Computed minimum optical phonon frequency and density of crystals that contain oxygen

For 19 crystals that contain oxygen, the minimum optical phonon frequency and density were calculated at the PET-MAD-S 1.6 level in UPET 0.3.1. The results are tabulated below.

```json
[
  {"crystal": "LiV2HO6 (R3)", "min. optical phonon at Γ (cm⁻¹)": -1504, "density (g/cm³)": 3.62},
  {"crystal": "HfTeH2O6 (R-3)", "min. optical phonon at Γ (cm⁻¹)": -1396, "density (g/cm³)": 7.39},
  {"crystal": "W2MoO9 (P-3m1)", "min. optical phonon at Γ (cm⁻¹)": -286, "density (g/cm³)": 6.16},
  {"crystal": "CrMoO6 (P4mm)", "min. optical phonon at Γ (cm⁻¹)": -248, "density (g/cm³)": 3.69},
  {"crystal": "NbBiO4 (Cmmm)", "min. optical phonon at Γ (cm⁻¹)": -191, "density (g/cm³)": 7.18},
  {"crystal": "MgCd2WO6 (I4/m)", "min. optical phonon at Γ (cm⁻¹)": -190, "density (g/cm³)": 7.67},
  {"crystal": "W3MoO12 (Pmm2)", "min. optical phonon at Γ (cm⁻¹)": -156, "density (g/cm³)": 6.24},
  {"crystal": "LiGePO4 (I-4)", "min. optical phonon at Γ (cm⁻¹)": -110, "density (g/cm³)": 3.06},
  {"crystal": "ReMoO6 (Cmmm)", "min. optical phonon at Γ (cm⁻¹)": -96, "density (g/cm³)": 5.37},
  {"crystal": "WAsO5 (Pnma)", "min. optical phonon at Γ (cm⁻¹)": -62, "density (g/cm³)": 5.31},
  {"crystal": "PbZrO3 (P4mm)", "min. optical phonon at Γ (cm⁻¹)": -61, "density (g/cm³)": 7.88},
  {"crystal": "ZnO (P6_422)", "min. optical phonon at Γ (cm⁻¹)": -27, "density (g/cm³)": 6.39},
  {"crystal": "Ag2PdO2 (Immm)", "min. optical phonon at Γ (cm⁻¹)": 19, "density (g/cm³)": 8.59},
  {"crystal": "ZrSiO4 (P2/c)", "min. optical phonon at Γ (cm⁻¹)": 47, "density (g/cm³)": 4.54},
  {"crystal": "YAlO3 (R-3c)", "min. optical phonon at Γ (cm⁻¹)": 61, "density (g/cm³)": 5.38},
  {"crystal": "Zn2CdO3 (Imm2)", "min. optical phonon at Γ (cm⁻¹)": 80, "density (g/cm³)": 6.16},
  {"crystal": "CaMoO4 (I4_1/a)", "min. optical phonon at Γ (cm⁻¹)": 112, "density (g/cm³)": 4.26},
  {"crystal": "SiPbO4 (I-4)", "min. optical phonon at Γ (cm⁻¹)": 119, "density (g/cm³)": 4.62},
  {"crystal": "BeO (P4_2/mnm)", "min. optical phonon at Γ (cm⁻¹)": 178, "density (g/cm³)": 2.93}
]
```

The data showed no consistent trend between the density and the minimum optical phonon frequency. BeO came out with the highest minimum optical phonon frequency, 178 cm⁻¹. At the other end, LiV2HO6 gave -1504 cm⁻¹. The density of LiV2HO6 (3.62 g/cm³) was close to that of CrMoO6 (3.69 g/cm³), while the minimum optical phonon frequency differed markedly, at -1504 cm⁻¹ and -248 cm⁻¹.

In the phonon table, imaginary frequencies were recorded as negative values. Any such value indicated that the structure was not stable in the form calculated.